All of the numbers in the following table come from calculations with vdW-DF3-opt2, run in Quantum ESPRESSO. They give the volume per atom and formation energy of 6 crystals that contain vanadium.

| crystal | structure | volume per atom (Å³) | formation energy (eV/atom) |
|---|---|---|---|
| VB | Cmcm | 9.0 | -0.872 |
| VPt2 | Immm | 14.4 | -0.560 |
| VPdPt | Pmmm | 14.3 | -0.437 |
| VPdPt | Pmmn | 14.3 | -0.435 |
| VPd2 | Immm | 14.1 | -0.291 |
| VGa | Cmcm | 13.9 | -0.120 |

If we sort the table by formation energy, VGa comes out on top with -0.120 eV/atom, and VB sits at the bottom with -0.872 eV/atom. If we compare the volume per atom with the formation energy, no clear pattern appears in these data.